# Films that contain indium: density of states near the Fermi level and work function

This table covers 6 films that contain indium. Listed are density of states near the Fermi level and work function, calculated at the RPBE level with SIESTA 5.4.2. Before the calculations, each structure was relaxed with PBE.

```json
[
  {"crystal": "InNi3(111)", "crystal structure": "Cu3Au type", "film": "4.3 Å", "DOS within 0.2 eV of the Fermi level (states/eV per atom)": 1.314, "work function (eV)": 4.3},
  {"crystal": "Zn2InTe3(001)", "crystal structure": "–", "film": "9 Å, Zn at the surface", "DOS within 0.2 eV of the Fermi level (states/eV per atom)": 0.350, "work function (eV)": 4.1},
  {"crystal": "InTe(001)", "crystal structure": "–", "film": "9 Å, In at the surface", "DOS within 0.2 eV of the Fermi level (states/eV per atom)": 0.418, "work function (eV)": 4.4},
  {"crystal": "InCd2Te3(001)", "crystal structure": "–", "film": "9 Å, Cd at the surface", "DOS within 0.2 eV of the Fermi level (states/eV per atom)": 0.379, "work function (eV)": 4.2},
  {"crystal": "InPb(11-20)", "crystal structure": "R-3m", "film": "14.0 Å", "DOS within 0.2 eV of the Fermi level (states/eV per atom)": 0.527, "work function (eV)": 3.4},
  {"crystal": "Al3In(0001)", "crystal structure": "P6_3/mmc", "film": "12.8 Å", "DOS within 0.2 eV of the Fermi level (states/eV per atom)": 0.457, "work function (eV)": 3.6}
]
```

Knowing density of states near the Fermi level gives no clear indication of work function for these crystals. Mean work function is 4.2 eV for the 3 crystals that contain tellurium and 3.8 eV for the rest. At the top of the work function range is InTe(001) with 4.4 eV. At the bottom is InPb(11-20) with 3.4 eV.